Calculated values (r2SCAN, GPAW) of the formation energy and band gap are tabulated for 7 crystals of space group Cmm2 that contain sulfur. Values of mean atomic mass follow directly from the chemical formula.

```
crystal,formation energy (eV/atom),band gap (eV),mean atomic mass (u)
CdPb3Te2S2,-0.5121,0.000,131.7
NbCu3Te2S2,-0.5597,1.195,75.4
Be3CdTe2S2,-0.6525,1.603,57.3
TaNbW2S8,-0.8465,0.000,74.8
Mg3Zn3Cd2S8,-1.1961,2.735,46.9
Mg3Be3Cd2S8,-1.2217,3.430,36.3
Hf2TiNbS8,-1.4646,0.000,62.9
```

The band gap and the mean atomic mass tend to move in opposite directions. An exception is NbCu3Te2S2: its band gap is larger than that of Hf2TiNbS8 (1.195 eV against 0.000 eV), yet its mean atomic mass is higher (75.4 u against 62.9 u). The 3 crystals that contain niobium have a mean band gap of 0.398 eV, the others one of 1.942 eV.